### Mean nearest-neighbour distance, Poisson's ratio, shear modulus and elastic constant C11 for a set of crystals of three elements

For each of 6 crystals of three elements, the table lists the mean nearest-neighbour distance, Poisson's ratio, shear modulus and elastic constant C11. These are computed values, obtained with BLYP as implemented in VASP 6.6.1.

| crystal | structure | mean nearest-neighbour distance (Å) | Poisson's ratio | shear modulus (GPa) | C11 (GPa) |
|---|---|---|---|---|---|
| V2FeW | Heusler | 2.613 | 0.31 | 92.7 | 387.5 |
| V2FeMo | Heusler | 2.603 | 0.31 | 89.9 | 387.3 |
| BaTaO3 | cubic perovskite | 2.263 | 0.28 | 87.3 | 311.5 |
| BaZrO3 | cubic perovskite | 2.317 | 0.24 | 87.4 | 269.3 |
| BaTiO3 | cubic perovskite | 2.208 | 0.23 | 98.9 | 259.6 |
| TiNbAl2 | P4/mmm | 2.870 | 0.29 | 56.1 | 222.5 |

The 3 crystals that contain oxygen have a mean Poisson's ratio of 0.25. For the others, the mean is 0.30. Crystals with a larger mean nearest-neighbour distance mostly have a higher Poisson's ratio as well. Compare TiNbAl2 with V2FeMo. The mean nearest-neighbour distance of TiNbAl2 is larger (2.870 Å against 2.603 Å), while its Poisson's ratio is lower (0.29 against 0.31), contrary to the tendency.